### Poisson's ratio, Debye temperature and mean nearest-neighbour distance of crystals of two elements

SIESTA was used with WC for all entries. The table holds Poisson's ratio, Debye temperature and mean nearest-neighbour distance. It covers 15 crystals of two elements.

<table>
<tr><th>crystal</th><th>Poisson's ratio</th><th>elastic Debye temperature (K)</th><th>mean nearest-neighbour distance (Å)</th></tr>
<tr><td>MgO (rock salt)</td><td>0.17</td><td>921</td><td>2.12</td></tr>
<tr><td>FeSi (P2_13)</td><td>0.25</td><td>685</td><td>2.27</td></tr>
<tr><td>Al2S3 (R-3c)</td><td>0.26</td><td>569</td><td>2.38</td></tr>
<tr><td>NiO (rock salt)</td><td>0.36</td><td>464</td><td>2.07</td></tr>
<tr><td>SiGe (P-6m2)</td><td>0.23</td><td>439</td><td>2.39</td></tr>
<tr><td>TiZn3 (Cu3Au type)</td><td>0.30</td><td>386</td><td>2.72</td></tr>
<tr><td>AlAs (zinc blende)</td><td>0.27</td><td>382</td><td>2.47</td></tr>
<tr><td>SrSi2 (CdI2 type)</td><td>0.25</td><td>368</td><td>2.66</td></tr>
<tr><td>Li3Cu (Cu3Au type)</td><td>0.31</td><td>317</td><td>2.75</td></tr>
<tr><td>KH (rock salt)</td><td>0.20</td><td>317</td><td>2.81</td></tr>
<tr><td>SiSn (zinc blende)</td><td>0.24</td><td>316</td><td>2.61</td></tr>
<tr><td>Al2Au (antifluorite)</td><td>0.34</td><td>292</td><td>2.62</td></tr>
<tr><td>Li2Pt (P6/mmm)</td><td>0.30</td><td>277</td><td>2.49</td></tr>
<tr><td>SrSe2 (I4/mcm)</td><td>0.27</td><td>251</td><td>2.71</td></tr>
<tr><td>Ag3Sn (Cu3Au type)</td><td>0.38</td><td>209</td><td>2.97</td></tr>
</table>

Compare the Debye temperature with the mean nearest-neighbour distance. Crystals with a higher Debye temperature mostly have a smaller mean nearest-neighbour distance. This is a tendency, not a rule. Not every pair fits. TiZn3 has the higher Debye temperature, 386 K compared with 277 K for Li2Pt. Its mean nearest-neighbour distance, 2.72 Å, is larger than the 2.49 Å of Li2Pt. KH and SrSe2 break the tendency too. KH has the higher Debye temperature, with 317 K against 251 K. Yet its mean nearest-neighbour distance is larger. It is 2.81 Å, against 2.71 Å for SrSe2.